## Table of mean nearest-neighbour distance, band gap and density for crystals that contain sulfur

The table below lists the mean nearest-neighbour distance, band gap and density of 9 crystals that contain sulfur, as calculated with PBE+D3 in GPAW 26.7.0. Unlike the other columns, the mean atomic mass is obtained directly from the composition.

```
crystal    structure  mean nearest-neighbour distance (Å)  band gap (eV)  mean atomic mass (u)  density (g/cm³)
In2SeS         P-3m1                                 2.60           0.52                  85.2            5.020
InS         P6_3/mmc                                 2.53           0.75                  73.4            4.585
Cd2SeS         P-4m2                                 2.57           0.79                  84.0            5.239
Ga4Se3S         P3m1                                 2.45           0.85                  68.5            4.652
Zn4Te2SeS      P-42m                                 2.45           1.00                  78.5            5.323
SnS2           Fd-3m                                 2.59           1.14                  60.9            4.313
SiS2       CdI2 type                                 2.32           1.34                  30.7            2.781
CaS        rock salt                                 2.84           2.36                  36.1            2.621
SiS2            Ibam                                 2.15           2.68                  30.7            2.044
```

An inverse relation between band gap and mean atomic mass is observed: a larger band gap mostly goes with a lower mean atomic mass. A counterexample is Cd2SeS, whose band gap (0.79 eV) is larger than that of InS (0.75 eV) but whose mean atomic mass (84.0 u) is higher than the value for InS (73.4 u).